## Results for crystals that contain silver: densities of states near the Fermi level

For 12 crystals that contain silver, we calculated the densities of states near the Fermi level with WC, using SIESTA. The results are collected in the following table. The atomic positions and cell shapes were relaxed with PBEsol first. Keep in mind that the mean atomic mass comes from the chemical formula, not from the calculations.

```
crystal,structure,mean atomic mass (u),DOS within 0.2 eV of the Fermi level (states/eV per atom)
AgRu2W,Heusler,123.46,0.94
Co3Ag,Imm2,71.17,0.87
Ag4Se3,R-3m,95.48,0.63
InNi2Ag,F-43m,85.02,0.63
Ag4S3,R-3m,75.38,0.62
Ag4Te3,R-3m,116.33,0.55
AgAuPt2,C2/m,173.75,0.48
Al3Ni2Ag3,P4mm,65.24,0.37
Al3Ga3Ag2,P-4m2,63.23,0.35
Mg6AgAu,P4/mmm,56.33,0.33
AlAg,R-3m,67.43,0.31
Al6CoCu2Ag,P3m1,45.58,0.20
```

In most cases, the crystal with the higher density of states near the Fermi level also has the higher mean atomic mass. Co3Ag and AgAuPt2 go against this tendency. With a density of states near the Fermi level of 0.87 states/eV per atom, Co3Ag is above AgAuPt2 (0.48 states/eV per atom), while the mean atomic mass of Co3Ag, 71.17 u, is lower than that of AgAuPt2, 173.75 u. Stepping down the group in Ag4S3 0.62 states/eV per atom, Ag4Se3 0.63 states/eV per atom, Ag4Te3 0.55 states/eV per atom, the density of states near the Fermi level goes up at some steps and down at others. The 4 crystals that contain aluminium have a mean density of states near the Fermi level of 0.31 states/eV per atom, while the others average 0.63 states/eV per atom.